## Exercise: comparing Debye temperature, density, shear modulus and formation energy across crystals of space group R-3m

The table below lists the Debye temperature, density, shear modulus and formation energy of 12 crystals of space group R-3m, all calculated with PET-OMat-S in UPET.

| crystal | elastic Debye temperature (K) | density (g/cm³) | shear modulus (GPa) | formation energy (eV/atom) |
|---|---|---|---|---|
| Hf3Si3N8 | 613 | 7.91 | 134.28 | -1.0814 |
| Zr2PN | 546 | 6.20 | 103.72 | -1.4785 |
| Rh4SiAs | 354 | 9.35 | 64.10 | -0.5729 |
| Ta2Nb2WP5 | 330 | 9.08 | 56.61 | -0.3275 |
| Al3Co | 486 | 4.04 | 51.28 | -0.1703 |
| NiAg | 314 | 9.73 | 50.32 | 0.2679 |
| Al4CoNi | 432 | 4.12 | 42.27 | -0.3736 |
| Ti2NiRuSi2 | 370 | 5.55 | 42.13 | -0.3656 |
| Ta2SiC | 229 | 11.86 | 31.79 | -0.3917 |
| Lu2BiSb | 188 | 9.63 | 29.40 | -0.8457 |
| Th2Sn3Bi3 | 142 | 10.32 | 17.46 | -0.3597 |
| K2PbBi3 | 103 | 6.84 | 7.16 | -0.2939 |

Looking down the Debye temperature column, the largest value belongs to Hf3Si3N8 (613 K) and the smallest to K2PbBi3 (103 K). On the whole, a higher Debye temperature goes with a higher shear modulus in this table.

Check Al4CoNi and Ta2Nb2WP5 for yourself. Al4CoNi has the higher Debye temperature (432 K, against 330 K for Ta2Nb2WP5), yet its shear modulus (42.27 GPa) is lower than that of Ta2Nb2WP5 (56.61 GPa). Averaged over the 3 crystals that contain bismuth, the Debye temperature is 144 K, against 408 K for the remaining crystals.